The table lists the maximum shift of a host atom and outward shift of the neighbours of 7 point defects in crystals that contain sulfur. All values were calculated with PET-OMat-S+D3(BJ) in UPET.

```
crystal     crystal structure                                                                         defect  max. shift of a host atom (Å)  mean outward shift of neighbours (Å)
Ga2SeS                  P-6m2                                             S-on-Se antisite, cell of 32 atoms                          0.033                                 -0.03
In3TeSeS                   Cm                               S-on-Se antisite (site 2 of 2), cell of 36 atoms                          0.046                                 -0.04
Mo2Se3S                  P3m1                                    Mo vacancy (next to 6 Se), cell of 23 atoms                          0.066                                 -0.06
ZrSnSeS3                 P3m1                                                   Se vacancy, cell of 23 atoms                          0.073                                  0.07
GaIn3Se2S2                R3m  In-on-Ga antisite, +2.4% biaxial strain in the (0001) plane, cell of 32 atoms                          0.150                                  0.14
Cd5HgS6                    Cm                                      S vacancy (site 3 of 6), cell of 23 atoms                          0.628                                 -0.25
Sn4SeS7                    Pm                                      S vacancy (site 7 of 7), cell of 23 atoms                          0.714                                  0.02
```

There is no clear trend between maximum shift of a host atom and outward shift of the neighbours in this set of crystals. The largest outward shift of the neighbours belongs to the In-on-Ga antisite in GaIn3Se2S2, with 0.14 Å. The smallest outward shift of the neighbours belongs to the S vacancy in Cd5HgS6, with -0.25 Å.